## Elastic constant C12, elastic constant C33 and longitudinal speed of sound for crystals of space group P4mm

For 8 crystals of space group P4mm we calculated the elastic constant C12, elastic constant C33 and longitudinal speed of sound with PET-OMat-S in UPET. The values are set out in the following table. Calculations of this kind do not show whether all of these crystals can be made, and some exist only on paper.

| crystal | C12 (GPa) | C33 (GPa) | longitudinal speed of sound (km/s) |
|---|---|---|---|
| Cs2KLiCl4 | 14 | 11 | 2.516 |
| NaYInAg | 25 | 15 | 2.522 |
| Ti2CuAg | 105 | 144 | 5.092 |
| MgFeCuMo | 50 | 174 | 5.222 |
| NiPd3PtSi5 | 164 | 188 | 4.601 |
| TaInCoRu | 143 | 188 | 4.653 |
| TiAlNiRu | 127 | 309 | 6.405 |
| ZrHf2MoN4 | 265 | 507 | 5.975 |

Crystals whose elastic constant C12 is higher mostly show a higher elastic constant C33 as well. Compare NiPd3PtSi5 with TiAlNiRu: elastic constant C12 164 GPa against 127 GPa, elastic constant C33 188 GPa against 309 GPa. Here the higher elastic constant C12 comes with a lower elastic constant C33, contrary to the tendency. The elastic constant C33 ranges from 11 GPa for Cs2KLiCl4 to 507 GPa for ZrHf2MoN4.